Calculated volume per atom, density of states near the Fermi level and band gap for crystals that contain sulfur

The table below lists the volume per atom, density of states near the Fermi level and band gap of 12 crystals that contain sulfur, all calculated with PBEsol in CP2K.

```
crystal     structure  volume per atom (Å³)  DOS within 0.2 eV of the Fermi level (states/eV per atom)  band gap (eV)
CaTi2S4          P2/m                 19.29                                                       0.60          0.000
Ta2S5            Cmmm                 23.80                                                       0.53          0.000
Au2GeS3          Imm2                 21.63                                                       0.27          0.000
VS            WC type                 12.87                                                       0.72          0.000
CrS         NiAs type                 13.70                                                       0.68          0.000
NbS       zinc blende                 20.38                                                       1.19          0.000
Cr2SeS           P3m1                 21.74                                                       0.56          0.000
Ni2SeS           P3m1                 16.82                                                       0.85          0.000
Al2TeS           R-3m                 20.82                                                       0.44          0.000
In2TeS           R-3m                 25.70                                                       0.48          0.000
Cs4Si3S3         Fmm2                 34.79                                                       0.25          0.000
FeS         NiAs type                 11.77                                                       1.02          0.000
```

The volume per atom ranges from 11.77 Å³ for FeS up to 34.79 Å³ for Cs4Si3S3. Crystals with a larger volume per atom mostly have a lower density of states near the Fermi level, though not in every case. NbS doesn't fit that tendency. Its volume per atom is larger than that of VS (20.38 Å³ against 12.87 Å³), yet its density of states near the Fermi level is higher (1.19 states/eV per atom against 0.72 states/eV per atom). With PBEsol, calculated band gaps usually come out below measured ones.